For 7 point defects in crystals that contain oxygen, the defect formation energy and maximum shift of a host atom were obtained from SevenNet-0 calculations carried out in SevenNet, and the results are compiled below.

```
crystal    crystal structure                                             defect  defect formation energy (eV)  max. shift of a host atom (Å)
Ba2TiTaO6             P4/mmm                  Ta interstitial, cell of 31 atoms                         8.833                           0.44
MgZnO2                  Cmmm                       Mg vacancy, cell of 31 atoms                         7.564                           0.44
SnO2                P4_2/nmc                   F interstitial, cell of 25 atoms                         0.418                           0.31
SnSiO4               P-42_1m                Sn-on-Si antisite, cell of 24 atoms                         3.319                           0.23
MgO                 P6_3/mmc                       Mg vacancy, cell of 31 atoms                         2.419                           0.14
CdO                rock salt                       Cd vacancy, cell of 31 atoms                         0.515                           0.14
Zr3HfO8                 Amm2  Hf-on-Zr antisite (site 2 of 2), cell of 24 atoms                        -0.597                           0.04
```

In most cases, the maximum shift of a host atom is larger where the defect formation energy is higher. One counterexample is found in the Mg vacancy in MgO, whose defect formation energy is higher than that of the F interstitial in SnO2 (2.419 eV against 0.418 eV) while its maximum shift of a host atom is smaller (0.14 Å against 0.31 Å). Among the crystals listed, the Ta interstitial in Ba2TiTaO6 exhibits the highest defect formation energy, at 8.833 eV, while the Hf-on-Zr antisite in Zr3HfO8 exhibits the lowest, at -0.597 eV.